### Crystals that contain tungsten compared by density, minimum direct gap and volume per atom

Below are density, minimum direct gap and volume per atom of 8 crystals that contain tungsten. None of the values is measured. They were computed in Quantum ESPRESSO with rev-vdW-DF2. The mean atomic mass column needs no calculation. The formula alone fixes it.

```
crystal,density (g/cm³),mean atomic mass (u),minimum direct gap (eV),volume per atom (Å³)
WTeSe (P3m1),9.4,130.14,0.3,23.089
W3MoSe8 (P-6m2),8.6,106.60,1.3,20.622
WMoTe3S (Imm2),8.1,115.77,0.4,23.804
WMoSe4 (Pmmn),8.0,99.28,1.1,20.595
WMoSe2S2 (Pm),7.2,83.64,1.4,19.197
W3MoS8 (P-6m2),7.0,75.33,1.5,17.969
W2Mo2SeS7 (P3m1),6.5,71.91,1.2,18.260
WO2F2 (Cmcm),6.5,50.77,3.8,13.046
```

The density and the mean atomic mass tend to rise together. Crystals with a higher density mostly have a higher mean atomic mass. The trend fails for W3MoSe8 and WMoTe3S. By density, W3MoSe8 is ahead: 8.6 g/cm³ against 8.1 g/cm³. By mean atomic mass, the result is lower for W3MoSe8: 106.60 u against 115.77 u. WMoTe3S falls below W3MoSe8 in density. It does so with the heavier atoms. The explanation is volume per atom: 23.804 Å³ for WMoTe3S, 20.622 Å³ for W3MoSe8. Density is mean atomic mass divided by that volume. The 4 crystals that contain sulfur have a mean density of 7.2 g/cm³. The others average 8.1 g/cm³.